## A table of mean nearest-neighbour distance, maximum zone-centre phonon frequency without LO shift and minimum optical phonon frequency for crystals of space group I4_1/amd

For this part of the report we calculated the mean nearest-neighbour distance, maximum zone-centre phonon frequency without LO shift and minimum optical phonon frequency of 20 crystals of space group I4_1/amd using MACE-MPA-0 in MACE 0.3.16, and the results are collected in the table.

```
crystal  mean nearest-neighbour distance (Å)  max. phonon at Γ, no LO shift (cm⁻¹)  min. optical phonon at Γ (cm⁻¹)
Sn                                      3.08                                   109                             47.8
NbWSi4                                  2.63                                   402                            123.5
VWSi4                                   2.58                                   385                            121.6
FeCu                                    2.55                                   209                            150.5
Si                                      2.49                                   256                            141.6
NaLaO2                                  2.44                                   344                             85.0
CsNdO2                                  2.42                                   435                           -267.1
CsReS4                                  2.40                                   489                            -29.1
NaS4I                                   2.37                                   600                           -146.8
NaGdO2                                  2.34                                   390                             68.3
Sc2N                                    2.23                                   443                            171.4
MnZnO2                                  2.16                                   406                            131.0
YBiO4                                   2.09                                   600                             11.2
SrLi4N2                                 2.06                                   695                             61.3
BaLi2O2                                 2.00                                   734                            -49.4
PdO2                                    2.00                                   498                             81.3
GeO2                                    1.89                                   746                            185.6
NaReO4                                  1.86                                   971                            -51.8
MgWO4                                   1.85                                   949                            -62.7
ZrSiO4                                  1.73                                   939                            143.1
```

- Looking at the mean nearest-neighbour distance, the two ends are Sn (3.08 Å) and ZrSiO4 (1.73 Å).
- When we compare the mean nearest-neighbour distance with the maximum zone-centre phonon frequency without LO shift, we see that a larger mean nearest-neighbour distance usually comes with a lower maximum zone-centre phonon frequency without LO shift.
- NbWSi4 and Si depart from this pattern. The mean nearest-neighbour distance is larger for NbWSi4 (2.63 Å) than for Si (2.49 Å), yet the maximum zone-centre phonon frequency without LO shift of NbWSi4, at 402 cm⁻¹, is higher than the 256 cm⁻¹ found for Si.

If a frequency in the phonon table is below zero, it should be read as imaginary. This means the structure in this form is not stable.